The table below lists the mean nearest-neighbour distance and formation energy of 8 crystals that contain lead. All values were calculated with rev-vdW-DF2 in CP2K 2026.2.

| crystal | structure | mean nearest-neighbour distance (Å) | formation energy (eV/atom) |
|---|---|---|---|
| Pb4Te2SeS | Pm | 3.037 | -0.499 |
| SnPbSeS | P4/mmm | 3.034 | -0.573 |
| Ag2PbSbI | P3m1 | 2.922 | -0.130 |
| AlPbTe3 | P-31m | 2.880 | -0.165 |
| Nb6InPb | Pm-3 | 2.726 | 0.123 |
| Ge7Sn3Pb2 | Cm | 2.616 | 0.168 |
| PbSe4S | Pmn2_1 | 2.418 | -0.013 |
| Zr4Ge3Pb4C5 | P3m1 | 2.401 | 0.603 |

The table shows a tendency for the formation energy to decrease as the mean nearest-neighbour distance increases, such that crystals with a larger mean nearest-neighbour distance mostly have a lower formation energy. One deviation concerns Pb4Te2SeS and SnPbSeS. The mean nearest-neighbour distance is larger for Pb4Te2SeS, at 3.037 Å against 3.034 Å, but the formation energy of Pb4Te2SeS, -0.499 eV/atom, is higher than that of SnPbSeS, -0.573 eV/atom. Among the crystals in the table, Pb4Te2SeS has the largest mean nearest-neighbour distance, at 3.037 Å, and Zr4Ge3Pb4C5 has the smallest mean nearest-neighbour distance, at 2.401 Å. For PbSe4S the mean nearest-neighbour distance is 2.418 Å and for Zr4Ge3Pb4C5 it is 2.401 Å, almost the same value, while the formation energy amounts to -0.013 eV/atom for the former and 0.603 eV/atom for the latter.